Density and mean nearest-neighbour distance for a set of crystals of space group P6_3mc

For 10 crystals of space group P6_3mc, the density and mean nearest-neighbour distance were computed with SevenNet-0, using SevenNet. The results are given in the table. The mean atomic mass in the table is not a result of the calculations. It follows directly from the formula.

| crystal | density (g/cm³) | mean nearest-neighbour distance (Å) | mean atomic mass (u) |
|---|---|---|---|
| LuAuSn | 11.61 | 2.86 | 164 |
| ZrHfMn4 | 9.48 | 2.58 | 82 |
| Al2CuIr | 8.77 | 2.51 | 77 |
| ErNbInC | 8.76 | 2.48 | 97 |
| GaInN2 | 6.74 | 2.01 | 53 |
| Y2AlN3 | 4.25 | 2.09 | 41 |
| TiC | 4.16 | 2.08 | 30 |
| Sc2SeSO | 3.96 | 2.40 | 43 |
| CaAlAsO | 3.42 | 2.09 | 39 |
| Ca2SiO4 | 2.86 | 1.79 | 25 |

Crystals with a higher mean atomic mass mostly have a larger mean nearest-neighbour distance as well, though this is a tendency and not a strict rule. GaInN2 and CaAlAsO go against this trend. GaInN2 has the higher mean atomic mass of the two (53 u against 39 u), yet its mean nearest-neighbour distance (2.01 Å) is smaller than that of CaAlAsO (2.09 Å). Looking at the mean nearest-neighbour distance column, the largest value is 2.86 Å for LuAuSn and the smallest is 1.79 Å for Ca2SiO4.